**The distance to the site's neighbours and substitution energy of point defects in crystals that contain tellurium**

In this section we look at 6 point defects in crystals that contain tellurium, whose distance to the site's neighbours and substitution energy were calculated with rev-vdW-DF2 in VASP 6.6.1 and are given in the table below.

| crystal | crystal structure | defect | mean distance to neighbours (Å) | substitution energy (eV) |
|---|---|---|---|---|
| Sn2TeS3 | P3m1 | As-doped, cell of 24 atoms | 2.74 | 1.319 |
| WMoTe2Se2 | P3m1 | Bi-doped, cell of 24 atoms | 2.85 | 1.943 |
| W2Mo2Te3S5 | P3m1 | As-doped, cell of 36 atoms | 2.59 | 0.398 |
| Mo2TeS3 | P3m1 | Se-doped, cell of 24 atoms | 2.53 | −0.980 |
| Pt2TeSeS2 | P3m1 | P-doped, cell of 24 atoms | 2.43 | 0.162 |
| Mo2TeSe3 | P3m1 | Zr-doped, cell of 24 atoms | 2.73 | −0.607 |

In most cases, a crystal with a higher substitution energy also has a larger distance to the site's neighbours, though this should be read as a tendency rather than a strict rule. The tendency does not hold for As-doped W2Mo2Te3S5 and Zr-doped Mo2TeSe3. With a higher substitution energy (0.398 eV against −0.607 eV), As-doped W2Mo2Te3S5 still has a smaller distance to the site's neighbours (2.59 Å against 2.73 Å). The distance to the site's neighbours is largest for Bi-doped WMoTe2Se2, where it reaches 2.85 Å, and smallest for P-doped Pt2TeSeS2, where it comes to 2.43 Å. Here the defects are neutral, and any atoms added or removed are exchanged with the pure elements when computing their energies.